Table of band gap, density and volume per atom for crystals with the cubic perovskite structure

The table holds 8 crystals with the cubic perovskite structure with their band gap, density and volume per atom, all calculated with SG4 using VASP 6.6.1.

| crystal | band gap (eV) | density (g/cm³) | volume per atom (Å³) |
|---|---|---|---|
| CaGeO3 | 0.874 | 5.104 | 10.5 |
| SrSiO3 | 2.861 | 5.569 | 9.8 |
| SrGeO3 | 0.206 | 6.270 | 11.0 |
| BaZrO3 | 3.179 | 6.282 | 14.6 |
| SrSnO3 | 1.322 | 6.287 | 13.4 |
| BaGeO3 | 0.000 | 7.191 | 11.9 |
| BaSnO3 | 0.857 | 7.197 | 14.0 |
| BaPbO3 | 0.000 | 8.284 | 15.7 |

Of all rows, BaPbO3 shows the largest volume per atom, at 15.7 Å³. The smallest volume per atom belongs to SrSiO3, at 9.8 Å³. The volume per atom and the density tend to rise together in this table, although a few rows break the pattern. BaZrO3 and BaGeO3 do not fit the trend: volume per atom 14.6 Å³ against 11.9 Å³, yet density 6.282 g/cm³ against 7.191 g/cm³, so the density of BaZrO3 is lower. Density comes from dividing the mean atomic mass by the volume per atom. In u and Å³ this needs a factor of 1.6605 to give g/cm³. Replacing one element by the next in its group, SrSiO3 9.8 Å³, SrGeO3 11.0 Å³, SrSnO3 13.4 Å³, raises the volume per atom each time. Mean volume per atom: 14.1 Å³ over the 4 crystals that contain barium, 11.2 Å³ over all others.